## Calculated band gaps of crystals of three elements

TASK calculations in GPAW give the band gaps shown below for 13 crystals of three elements. Prior to these runs, each structure was relaxed with r2SCAN+rVV10. The column of mean atomic mass needs no calculation, since the formula fixes it.

```
crystal            mean atomic mass (u)  band gap (eV)
GeSn3Se4 (Cmc2_1)                 93.08           1.41
CdSnO2 (P4mm)                     65.78           1.21
SnSb2Te4 (C2/m)                  124.66           0.57
B2PN (Amm2)                       16.65           1.16
Ge5Sn3Se8 (P1)                    84.44           1.38
Re2Se4Cl5 (P1)                    78.69           0.90
W4Te7Se (Pm)                     142.29           1.02
BiFeO3 (P4mm)                     62.56           2.48
NiPSe3 (R-3)                      65.32           1.31
SnPbBr4 (P4/nmm)                 107.59           2.29
B2PN (P-6m2)                      16.65           0.69
Re2S4Cl5 (P1)                     61.63           1.13
W3Te5Se (Cm)                     140.94           1.26
```

Of all entries, BiFeO3 has the largest band gap, at 2.48 eV, and SnSb2Te4 the smallest, at 0.57 eV. Across these crystals, the mean atomic mass says little about the band gap. The mean atomic mass of BiFeO3 (62.56 u) is close to that of Re2S4Cl5 (61.63 u), while the band gaps differ clearly (2.48 eV and 1.13 eV).